The table lists the band gap, electron affinity and ionisation energy of 15 films with (100) faces, calculated with HSE06 in VASP 6.6.1. The geometries used here were relaxed with r2SCAN in an earlier step.

```
crystal,crystal structure,film,band gap (eV),electron affinity (eV),ionisation energy (eV)
P3N5(100),Imm2,3.9 Å,0.5,4.70,5.224
ThSiO4(100),I4_1/amd,10.7 Å,5.9,2.03,7.934
Sc2O3(100),C2/m,11.3 Å,5.5,2.02,7.501
Ge(100),P4_32_12,"8.9 Å, H-capped",1.7,3.58,5.267
Cd2TeSe(100),P4/nmm,4.2 Å,1.4,3.85,5.209
CuBiSeO(100),P4/nmm,7.8 Å,1.2,3.52,4.765
TiO2(100),rutile,4.6 Å,4.8,4.19,9.031
MnSeO3(100),Pnma,9.0 Å,3.7,3.28,6.954
ThSeO(100),P4/nmm,6.0 Å,2.9,2.32,5.172
Al4GaSb5(100),Imm2,8.7 Å,1.4,3.88,5.238
SnPb2Se3(100),I4/mmm,4.3 Å,1.9,3.17,5.101
Ga3In2Sb5(100),Imm2,4.4 Å,1.6,3.66,5.263
Al4InSb4P(100),I-4,19.2 Å,1.1,4.23,5.327
ScTaO4(100),I-4m2,5.9 Å,3.6,3.66,7.250
Ga2InSbAs2(100),Imm2,6.3 Å,0.8,4.35,5.156
```

Where the band gap is larger, the ionisation energy is usually higher too. The tendency fails for ThSeO(100) and Al4InSb4P(100). Although ThSeO(100) has the larger band gap, 2.9 eV against 1.1 eV, its ionisation energy of 5.172 eV is lower than the 5.327 eV of Al4InSb4P(100). The comparison of SnPb2Se3(100) with P3N5(100) gives one more exception. Although SnPb2Se3(100) has the larger band gap (1.9 eV against 0.5 eV), its ionisation energy is lower than that of P3N5(100) (5.101 eV against 5.224 eV). Averaged over the 7 crystals that contain oxygen, the ionisation energy is 6.944 eV, against 5.223 eV for the rest.